Calculated Young's modulus, formation energy, mean nearest-neighbour distance and elastic constant C11 for crystals of space group P-6m2 that contain carbon

For each of 9 crystals of space group P-6m2 that contain carbon, the table gives the Young's modulus, formation energy, mean nearest-neighbour distance and elastic constant C11 as calculated with PET-OMat-S in UPET 0.3.1.

| crystal | Young's modulus (GPa) | formation energy (eV/atom) | mean nearest-neighbour distance (Å) | C11 (GPa) |
|---|---|---|---|---|
| Cr4GaInC2 | 224.21 | −0.08 | 2.1743 | 248 |
| TaNb4C5 | 232.43 | −0.16 | 2.2781 | 416 |
| Ta2Nb3C5 | 263.51 | −0.18 | 2.2741 | 433 |
| ZrTi6CrC4 | 121.73 | −0.56 | 2.2437 | 247 |
| ScTiInC | 160.31 | −0.63 | 2.4259 | 209 |
| Ti4AlInC2 | 234.96 | −0.72 | 2.3299 | 279 |
| Zr4AlInC2 | 189.73 | −0.72 | 2.5058 | 228 |
| Hf4AlInC2 | 221.40 | −0.74 | 2.4719 | 266 |
| Zr2Hf2CN3 | 283.01 | −1.22 | 2.3007 | 384 |

The Young's modulus and the elastic constant C11 tend to move together in this set: crystals with a higher Young's modulus usually have a higher elastic constant C11. An exception to this is Cr4GaInC2. Its Young's modulus (224.21 GPa) is higher than that of Hf4AlInC2 (221.40 GPa), yet its elastic constant C11 (248 GPa) is lower than the 266 GPa of Hf4AlInC2. Along Ti4AlInC2 234.96 GPa, Zr4AlInC2 189.73 GPa, Hf4AlInC2 221.40 GPa, where one element moves down its group, the Young's modulus follows no steady trend. At the top of the Young's modulus range is Zr2Hf2CN3 with 283.01 GPa, and at the bottom is ZrTi6CrC4 with 121.73 GPa. I split the table into the 3 crystals that contain titanium and the others. The mean Young's modulus is 172.33 GPa in the first group and 235.72 GPa in the second.